### Calculated bulk modulus and elastic constant C44 of crystals that contain tin

Calculations with PBEsol in the unnamed code provide the bulk modulus and elastic constant C44 of 10 crystals that contain tin, which are set out in the table below.

| crystal | bulk modulus (GPa) | C44 (GPa) |
|---|---|---|
| Sn3N4 (I-43d) | 77 | 72.85 |
| Si3GeSnC3 (R3m) | 139 | 29.98 |
| Zr2SnC (P6_3/mmc) | 140 | 100.40 |
| CuAu2Sn3 (P-3m1) | 90 | 41.80 |
| Cs2SnCl6 (Fm-3m) | 11 | 7.19 |
| Ni5Sn (R32) | 202 | 57.73 |
| GeSn2C (P6_3mc) | 72 | 30.20 |
| MoSn2 (P6_222) | 138 | 74.13 |
| CaSn3Se3S (Pm-3m) | 56 | 17.05 |
| Ru4Si3Sn (R3) | 208 | 100.68 |

As a rough tendency, rather than a strict rule, the bulk modulus is higher for those crystals whose elastic constant C44 is higher. The comparison between Sn3N4 and Si3GeSnC3 does not fit this picture. The elastic constant C44 of Sn3N4 is 72.85 GPa, higher than the 29.98 GPa of Si3GeSnC3, but the bulk modulus of Sn3N4 is lower, at 77 GPa compared with 139 GPa. Of all the crystals listed, Ru4Si3Sn shows the highest elastic constant C44 (100.68 GPa), while the lowest elastic constant C44 belongs to Cs2SnCl6 (7.19 GPa).